## Table of band gaps for crystals of space group P3m1

The table lists the band gaps of 10 crystals of space group P3m1, calculated with HSE06@PBE in GPAW. Crystal structures come from a prior relaxation with PBEsol. Mean atomic mass comes from the formula, not from the calculations.

| crystal | band gap (eV) | mean atomic mass (u) |
|---|---|---|
| Si3GeO8 | 6.655 | 24 |
| RbNaCO3 | 4.722 | 28 |
| AlGa5N6 | 3.458 | 38 |
| YAl4BN6 | 3.196 | 24 |
| CaZn3S4 | 3.129 | 46 |
| Al5InP6 | 2.079 | 36 |
| KLuZnH6 | 2.032 | 32 |
| Zn3CdSe2S2 | 1.728 | 66 |
| Cd4HgTe5 | 0.893 | 129 |
| BaGaGeH | 0.600 | 70 |

The largest band gap belongs to Si3GeO8, the smallest to BaGaGeH. Mean atomic mass and band gap mostly move in opposite directions here. AlGa5N6 runs against this: its mean atomic mass is higher than that of KLuZnH6 (38 u against 32 u), but its band gap is larger (3.458 eV against 2.032 eV).